# A look at distance to the site's neighbours and change in volume per atom in point defects in crystals that contain selenium

What follows are the calculated distance to the site's neighbours and change in volume per atom of 11 point defects in crystals that contain selenium. The method was PBE+D3(BJ), and the program was VASP.

| crystal | crystal structure | defect | mean distance to neighbours (Å) | change in volume (%) |
|---|---|---|---|---|
| Hf2TiSe3S3 | P3m1 | 8.33% As | 2.53 | -0.047 |
| HfSn2SeS5 | P3m1 | P-doped, cell of 36 atoms | 2.62 | -0.602 |
| Pt4Te3Se5 | P3m1 | 20% Bi | 2.74 | 3.167 |
| Al4Se3S | P3m1 | Si-doped, cell of 32 atoms | 2.41 | -1.420 |
| Nb2SeS3 | P3m1 | Ta-doped, cell of 24 atoms | 2.47 | 0.236 |
| InSe | P6_3/mmc | Pb-doped, cell of 32 atoms | 2.86 | 1.136 |
| Mo2TeSe2S | P3m1 | Br-doped, +1.5% biaxial strain in the (0001) plane, cell of 24 atoms | 2.62 | -0.152 |
| Pt3Te2Se4 | P3m1 | Cl-doped, cell of 36 atoms | 2.64 | 0.473 |
| NbWTe2Se2 | P3m1 | Mo-doped, cell of 24 atoms | 2.64 | -0.086 |
| Mo4Te3SeS4 | Cm | V-doped, cell of 24 atoms | 2.41 | -1.168 |
| Ga4SeS3 | P3m1 | As-doped, −2.4% biaxial strain in the (0001) plane, cell of 32 atoms | 2.47 | 0.233 |

The distance to the site's neighbours and the change in volume per atom mostly move together. A larger distance to the site's neighbours usually comes with a larger change in volume per atom. Compare P-doped HfSn2SeS5 with Ta-doped Nb2SeS3. The distance to the site's neighbours is 2.62 Å for P-doped HfSn2SeS5 and 2.47 Å for Ta-doped Nb2SeS3. The change in volume per atom is -0.602 % for P-doped HfSn2SeS5 and 0.236 % for Ta-doped Nb2SeS3. So P-doped HfSn2SeS5 has the larger distance to the site's neighbours but the smaller change in volume per atom. The mean change in volume per atom comes to -0.417 % for the 7 crystals that contain sulfur. It comes to 1.172 % for all the others.